Below are the minimum direct gap, mean nearest-neighbour distance, electron affinity and ionisation energy of 7 films with (010) faces that contain chlorine, as calculated using r2SCAN in VASP.

| crystal | crystal structure | film | minimum direct gap (eV) | mean nearest-neighbour distance (Å) | electron affinity (eV) | ionisation energy (eV) |
|---|---|---|---|---|---|---|
| KClO3(010) | P2_1/m | 5.6 Å | 6.273 | 1.717 | 1.0 | 7.203 |
| BaCSNCl(010) | P2_1/m | 7.0 Å | 4.370 | 1.969 | 1.3 | 5.640 |
| CsGeBr2Cl(010) | Cm | 12.0 Å | 3.024 | 2.688 | 3.0 | 5.994 |
| CaCl2(010) | Pnnm | 12.8 Å | 6.009 | 2.706 | 2.2 | 8.138 |
| PbCl2(010) | Pnma | 9.0 Å | 4.018 | 2.767 | 3.4 | 7.384 |
| BaCl2(010) | Pnma | 9.4 Å | 5.784 | 3.042 | 1.2 | 7.005 |
| RbK2Cl3(010) | Immm | 6.4 Å | 5.618 | 3.146 | 0.8 | 6.401 |

Comparing mean nearest-neighbour distance with minimum direct gap across the table shows no obvious pattern. For mean nearest-neighbour distance, the extremes are RbK2Cl3(010) at 3.146 Å and KClO3(010) at 1.717 Å, the former being the largest and the latter the smallest in the table. Although the mean nearest-neighbour distance of CsGeBr2Cl(010) (2.688 Å) is close to that of CaCl2(010) (2.706 Å), their minimum direct gaps differ markedly: 3.024 eV against 6.009 eV.